**Crystals that contain nickel: net spin moment per atom and density of states near the Fermi level**

This table gives calculated values of net spin moment per atom and density of states near the Fermi level for 9 crystals that contain nickel. The calculations were done with r2SCAN in Quantum ESPRESSO. These calculations start from crystal structures that had been relaxed with another method, namely PBEsol. Only the mean atomic mass column was not calculated in this way: it is taken from the formula.

```
crystal      structure  mean atomic mass (u)  net moment per atom (μB)  DOS within 0.2 eV of the Fermi level (states/eV per atom)
Fe4Ni2PdPt        Pmm2                    80                     1.791                                                      0.613
Fe3NiPt           P4mm                    84                     2.022                                                      0.632
Fe3NiN           Pm-3m                    48                     1.786                                                      0.644
MnFe5Co2Ni2     P4/mmm                    57                     2.314                                                      0.791
NiPt              R-3m                   127                     0.559                                                      0.943
Ni2PdPt           Pmm2                   105                     0.614                                                      1.269
Ni2Pt            P-3m1                   104                     0.603                                                      1.290
Ni2Pd        CdI2 type                    75                     0.611                                                      1.344
Ni2Pd            P-6m2                    75                     0.587                                                      1.788
```

Of the crystals in the table, MnFe5Co2Ni2 has the largest net spin moment per atom, at 2.314 μB, and NiPt has the smallest, at 0.559 μB. Broadly speaking, where the net spin moment per atom is larger, the density of states near the Fermi level is lower. Compare Ni2Pd (CdI2 type) with NiPt. Although Ni2Pd (CdI2 type) has the larger net spin moment per atom of the two (0.611 μB and 0.559 μB), its density of states near the Fermi level of 1.344 states/eV per atom is higher than the 0.943 states/eV per atom of NiPt.